**Table of density of states near the Fermi level and lattice parameter c for crystals of space group P-6m2 that contain sulfur**

The following table gives calculated values of density of states near the Fermi level and lattice parameter c for 17 crystals of space group P-6m2 that contain sulfur. All calculations used LDA and were run in GPAW.

```
crystal	DOS within 0.2 eV of the Fermi level (states/eV per atom)	c (Å)
PtSeS	0.551	10.56
PtTeS	0.537	10.94
VReS4	0.800	11.32
NbSnS4	0.519	11.44
ReSnS4	0.368	11.46
TaSnS4	0.473	11.59
NbSbS4	0.623	11.74
NbMoS4	0.423	11.88
ReMoS4	0.521	11.90
NbWS4	0.413	11.94
TaWS4	0.381	11.98
ReWS4	0.534	12.00
NbSeS	0.881	12.14
ReSeS	0.775	12.35
TaWSe2S2	0.460	12.37
TaTeS	1.082	12.97
WSnSe2S2	0.282	13.05
```

Knowing the density of states near the Fermi level of a crystal in this table says little about its lattice parameter c. The density of states near the Fermi level is highest for TaTeS and lowest for WSnSe2S2, at 1.082 states/eV per atom and 0.282 states/eV per atom respectively.